For 11 films with (110) faces that contain oxygen, we calculated the electron affinity, minimum direct gap and ionisation energy with HSE06 in VASP 6.6.1, and the results are collected in the table below. Prior to these calculations, all structures were relaxed with PBE.

```
crystal,crystal structure,film,electron affinity (eV),minimum direct gap (eV),ionisation energy (eV)
ZnO(110),rock salt,10.7 Å,4.768,1.444,6.1
CdO(110),zinc blende,9.1 Å,4.950,1.611,6.6
Ge2N2O(110),Imm2,11.8 Å,4.720,3.145,7.7
GeSnO4(110),I4_1md,9.4 Å,6.148,3.167,9.3
In2Ge2O7(110),C2/m,16.0 Å,5.457,3.305,8.6
MgO(110),–,"10 Å, Mg at the surface",2.310,3.430,5.7
BiVO4(110),I4_1/amd,10.5 Å,4.800,3.927,8.7
Si7S12O2(110),–,"14 Å, O at the surface",4.047,4.338,8.4
Mg3ZnO4(110),P4/mmm,6.4 Å,2.145,4.420,5.9
SiGeO4(110),C222_1,15.2 Å,3.784,5.859,9.6
SiCO4(110),C222_1,4.5 Å,1.654,8.464,10.0
```

The minimum direct gap ranges from 1.444 eV for ZnO(110) to 8.464 eV for SiCO4(110). A larger electron affinity mostly goes together with a smaller minimum direct gap. For GeSnO4(110) and ZnO(110), the trend does not hold: the electron affinity is 6.148 eV for GeSnO4(110) and 4.768 eV for ZnO(110), whereas the minimum direct gap is 3.167 eV and 1.444 eV, respectively, so the minimum direct gap of GeSnO4(110) is larger. A mean minimum direct gap of 6.220 eV is found for the 3 crystals that contain silicon, and one of 3.056 eV for all others.